Volume per atom and electron–phonon coupling constant of crystals of the CsCl type

Using ABINIT with PBEsol, the volume per atom and electron–phonon coupling constant were calculated for 12 crystals of the CsCl type. The table below shows what came out.

```
crystal,volume per atom (Å³),electron–phonon coupling λ
CaCd,26.802,0.327
LuAg,21.569,0.270
LuAu,21.010,0.418
CaPd,20.835,0.138
ScAg,19.335,0.380
HfOs,16.755,0.086
NbW,16.479,0.253
ScRu,15.888,0.446
TaV,15.355,1.177
TiOs,14.344,0.096
VMo,14.008,0.302
AlRh,13.134,0.113
```

It is natural to ask whether the electron–phonon coupling constant and the volume per atom are linked. For the crystals in this table, there is no clear sign that they are. Among these crystals, the electron–phonon coupling constant is largest for TaV, where it reaches 1.177. It is smallest for HfOs, at 0.086.